# Change in volume per atom and distance to the site's neighbours for point defects in crystals that contain sulfur: calculated values

We computed change in volume per atom and distance to the site's neighbours with PET-OMAD-S in UPET 0.3.1 for 8 point defects in crystals that contain sulfur, and the table gives the results.

```
crystal     crystal structure                      defect  change in volume (%)  mean distance to neighbours (Å)
Re3MoTe4S4                R3m  Bi-doped, cell of 24 atoms                  0.83                           2.8509
Cd4Se3S                 Pm-3m                    6.25% In                  0.28                           2.7624
Hg4TeS3                 P-4m2                      25% Bi                  8.73                           2.7163
Cu3AsS4                Pmn2_1   I-doped, cell of 32 atoms                  3.35                           2.6797
Ga2CdS4                spinel                      25% Sb                  2.30                           2.5811
Ba2CuHgS4              P4/mmm  Bi-doped, cell of 32 atoms                 -2.06                           2.5579
ZnCu2GeS4                 I-4  In-doped, cell of 32 atoms                  2.05                           2.4756
Mg2Zn2TeS3               Amm2  Ga-doped, cell of 32 atoms                  0.75                           2.4129
```

Looking at the distance to the site's neighbours, Bi-doped Re3MoTe4S4 sits at the top with 2.8509 Å, while Ga-doped Mg2Zn2TeS3 is at the bottom with 2.4129 Å. There is no obvious pattern linking the distance to the site's neighbours to the change in volume per atom in these results.